**Crystals that contain aluminium: density, volume per atom and elastic constant C13**

The table lists the density, volume per atom and elastic constant C13 of 14 crystals that contain aluminium. All values were calculated with MACE-MPA-0+D3(BJ) in MACE 0.3.16.

```
crystal      structure  density (g/cm³)  volume per atom (Å³)  C13 (GPa)
Al5InP6           P31m            2.856                 21.10         53
AlNO4           P3_121            2.897                 10.03         55
Al2TeSe            R3m            3.973                 27.22         16
AlGa2AsP2         P3m1            3.992                 21.03         50
Al3In2As3P2        R3m            4.186                 23.70         45
AlSb          wurtzite            4.270                 28.92         37
GaAlAs2          P-4m2            4.478                 22.85         66
Al3InO6            R-3            4.606                 10.52         77
AlGa2As3          P3m1            4.745                 22.82         45
AlGa2N3           P3m1            5.210                 11.07         68
AlGaCu2O4         R-3m            5.641                 10.59         95
Zn2AlGa3O8        R-3m            5.669                 10.35        107
HfAl2PbO6       P4/mmm            8.637                 10.30        108
Hf2AlPt2Sb       I-42d           12.216                 20.30        126
```

Crystals with a higher density mostly have a higher elastic constant C13 as well. An exception is AlSb. Its density of 4.270 g/cm³ is higher than the 2.856 g/cm³ of Al5InP6. Its elastic constant C13 of 37 GPa is lower than the 53 GPa of Al5InP6. AlGa2As3 and AlNO4 also depart from the tendency: AlGa2As3 has the higher density (4.745 g/cm³ against 2.897 g/cm³), yet its elastic constant C13 is lower (45 GPa against 55 GPa). Hf2AlPt2Sb has the highest elastic constant C13, with 126 GPa. Al2TeSe has the lowest, with 16 GPa.